**Computed minimum direct gap and volume per atom of crystals of space group Pmn2_1**

This entry collects minimum direct gap and volume per atom of 10 crystals of space group Pmn2_1, each obtained with PBE in VASP 6.6.1.

```
crystal     minimum direct gap (eV)  volume per atom (Å³)
CdSO4                          3.22                  13.0
GaHO2                          2.98                   8.2
TaNbO5                         2.90                  14.2
HfSnO4                         2.07                  12.7
TiSnO4                         1.70                  11.6
MgZnTe2                        1.56                  32.0
Al3AsP2                        1.32                  21.7
Cs2InAuCl6                     0.94                  33.5
HfMoO5                         0.78                  14.5
GaInAsP                        0.27                  25.0
```

Where the volume per atom is larger, the minimum direct gap is mostly smaller. The tendency does not hold for MgZnTe2 and HfMoO5. With a larger volume per atom (32.0 Å³ against 14.5 Å³), MgZnTe2 still has a larger minimum direct gap (1.56 eV against 0.78 eV). The 6 crystals that contain oxygen have a mean volume per atom of 12.4 Å³, the others one of 28.1 Å³. The volume per atom ranges from 8.2 Å³ for GaHO2 to 33.5 Å³ for Cs2InAuCl6.